Here are 7 crystals that contain oxygen. For each I give the longitudinal speed of sound and band gap as I calculated them at the PBE level with VASP 6.6.1.

```
crystal    structure  longitudinal speed of sound (km/s)  band gap (eV)
ScAlO3           R-3                               9.185           4.36
Ba2LuNbO6      Fm-3m                               6.050           2.98
NaNbO3           R-3                               5.598           4.07
TaBi2SbO8       Immm                               5.294           0.29
ZnCdO2         P-4m2                               4.921           0.00
LiSn2SbO6         R3                               4.851           1.44
BaCdO2        P4/mmm                               4.533           0.00
```

I see a general trend: a higher longitudinal speed of sound usually comes with a larger band gap. An exception I noticed is Ba2LuNbO6: its longitudinal speed of sound of 6.050 km/s is above the 5.598 km/s of NaNbO3, but its band gap, 2.98 eV, is smaller than the 4.07 eV I get for NaNbO3.